Computed band gap and formation energy for crystals that contain oxygen

Here are the calculated band gap and formation energy of 10 crystals that contain oxygen. Method: PBEsol, run in GPAW 26.7.0. Mean atomic masses come from the formulas, not from the calculations.

| crystal | structure | band gap (eV) | formation energy (eV/atom) | mean atomic mass (u) |
|---|---|---|---|---|
| AlPO4 | P2_1 | 5.557 | −2.619 | 20.3 |
| LaScTa2O8 | Cm | 3.332 | −3.179 | 56.1 |
| La2WO6 | Ccce | 2.995 | −3.049 | 62.0 |
| ScTaPb2O6 | Imm2 | 2.665 | −2.413 | 73.6 |
| KLaTiO4 | P4/nmm | 2.437 | −3.055 | 41.4 |
| Zr2SnPbO6 | P4/mmm | 1.950 | −2.442 | 60.4 |
| NbAlO4 | I-4m2 | 1.745 | −2.821 | 30.6 |
| ZrTiGe2O6 | I4mm | 1.460 | −2.273 | 38.0 |
| K2NbSbO6 | P4/mmm | 0.624 | −2.116 | 38.9 |
| MnFeSb2O6 | R3 | 0.000 | −1.295 | 45.0 |

The band gap is largest for AlPO4, with 5.557 eV, and smallest for MnFeSb2O6, with 0.000 eV. Crystals with a higher formation energy mostly have a smaller band gap. Not all crystals follow this. AlPO4 has a higher formation energy than KLaTiO4, −2.619 eV/atom against −3.055 eV/atom. Its band gap, 5.557 eV, is still larger than the 2.437 eV of KLaTiO4.

Band gaps calculated with PBEsol tend to be smaller than measured ones. Some of these crystals exist only on paper. The calculations do not show whether they can all be made.